**Calculated maximum atomic spin moment and maximum gap near the Fermi level for point defects in crystals that contain oxygen**

The table lists the maximum atomic spin moment and maximum gap near the Fermi level of 9 point defects in crystals that contain oxygen, calculated with RPBE in SIESTA 5.4.2. The calculations start from structures previously relaxed with PBEsol.

```
crystal    crystal structure                                      defect  max. spin moment of an atom (μB)  max. gap near the Fermi level (eV)
Li2TaNbO6                 R3                  Hf-doped, cell of 40 atoms                             0.106                                3.43
Mg3ZnO4                Pm-3m                Zn vacancy, cell of 31 atoms                             0.145                                3.35
ZnN2O6                  Pa-3                  Ga-doped, cell of 36 atoms                             0.081                                3.27
La2SiO5               P2_1/c                  Sb-doped, cell of 32 atoms                             0.329                                2.23
MgZn5O6                   Cm  Zn vacancy (site 5 of 5), cell of 35 atoms                             0.295                                1.70
Na2LiN3O6               Imm2   O vacancy (site 1 of 2), cell of 23 atoms                             1.308                                1.36
Na4SnO4                  P-1                Sn vacancy, cell of 35 atoms                             0.984                                1.31
InGaZnO4                 R3m                  Cd-doped, cell of 28 atoms                             0.232                                1.19
MgZnO2                  P3m1                                    12.5% Cu                             0.570                                1.16
```

Where the maximum gap near the Fermi level is larger, the maximum atomic spin moment is usually smaller. The trend does not hold for Sb-doped La2SiO5 and Cd-doped InGaZnO4. Although the maximum gap near the Fermi level of Sb-doped La2SiO5 is larger (2.23 eV compared with 1.19 eV), its maximum atomic spin moment is larger, at 0.329 μB against 0.232 μB. Separating the 5 crystals that contain zinc from the rest gives a mean maximum atomic spin moment of 0.265 μB for this group and 0.682 μB for the remainder.